### Density of states near the Fermi level, lattice parameter a and density for a set of crystals of space group P6_222

Listed here are 6 crystals of space group P6_222 together with their density of states near the Fermi level, lattice parameter a and density. The calculations used PBE as implemented in the unnamed code. The column of mean atomic mass is taken from the formulas alone.

| crystal | DOS within 0.2 eV of the Fermi level (states/eV per atom) | mean atomic mass (u) | a (Å) | density (g/cm³) |
|---|---|---|---|---|
| NbGa2 | 0.7 | 77 | 5.0586 | 7.6 |
| NbPb2 | 0.6 | 169 | 5.6598 | 11.8 |
| VSi2 | 0.6 | 36 | 4.5671 | 4.6 |
| NbGe2 | 0.4 | 79 | 5.0030 | 8.0 |
| NbSi2 | 0.4 | 50 | 4.8134 | 5.6 |
| TaSi2 | 0.4 | 79 | 4.8068 | 9.0 |

Lattice parameter a ranges from 4.5671 Å for VSi2 up to 5.6598 Å for NbPb2. As a rule, the entries with a larger lattice parameter a are also those with a higher mean atomic mass. The trend does not hold for NbGa2 and TaSi2. Although the lattice parameter a of NbGa2 is larger (5.0586 Å versus 4.8068 Å), its mean atomic mass is lower (77 u versus 79 u). Since PBE usually gives slightly larger volumes than measured, its densities are slightly too low.